**Calculated volume per atom, c-axis phonon-limited hole mobility at 300 K and formation energy for crystals that contain tellurium**

For 14 crystals that contain tellurium, the volume per atom, c-axis phonon-limited hole mobility at 300 K and formation energy were calculated with r2SCAN, using VASP, and the results are collected in the following table. Mobilities combine HSE06 bands (VASP) with GGA electron–phonon couplings (Quantum ESPRESSO).

| crystal | volume per atom (Å³) | c-axis phonon-limited hole mobility at 300 K (cm²/(V s)) | formation energy (eV/atom) |
|---|---|---|---|
| Zn2TeSe (P3m1) | 25.62 | 43 | -0.671 |
| MgZnTe2 (R3m) | 31.07 | 43 | -0.791 |
| SrCaTe2 (R-3m) | 35.13 | 59 | -1.976 |
| Sr2TeSe (R-3m) | 34.22 | 24 | -2.192 |
| Cd2TeSe (P-4m2) | 31.99 | 58 | -0.643 |
| Mg2TeSe (P3m1) | 29.79 | 3 | -1.240 |
| ZnBeTe2 (P3m1) | 25.61 | 145 | -0.482 |
| Sr2CaTe3 (P-3m1) | 36.01 | 56 | -1.996 |
| B2TeC (I-42d) | 11.53 | 584 | 0.456 |
| SrCa2Te3 (P-3m1) | 34.28 | 64 | -1.956 |
| Al2TeC (I-42d) | 18.64 | 91 | -0.294 |
| SiTe2 (I-42d) | 34.59 | 227 | -0.094 |
| SrPbTe2 (R-3m) | 36.58 | 45 | -1.253 |
| ZnTe (wurtzite) | 28.58 | 92 | -0.562 |

On the whole, the crystals with the higher formation energy are also those with the higher c-axis phonon-limited hole mobility at 300 K. Compare Zn2TeSe with SrCaTe2. The formation energy is higher for Zn2TeSe (-0.671 eV/atom, against -1.976 eV/atom), while the c-axis phonon-limited hole mobility at 300 K of Zn2TeSe is lower (43 cm²/(V s), against 59 cm²/(V s)). The highest c-axis phonon-limited hole mobility at 300 K is found for B2TeC and the lowest for Mg2TeSe.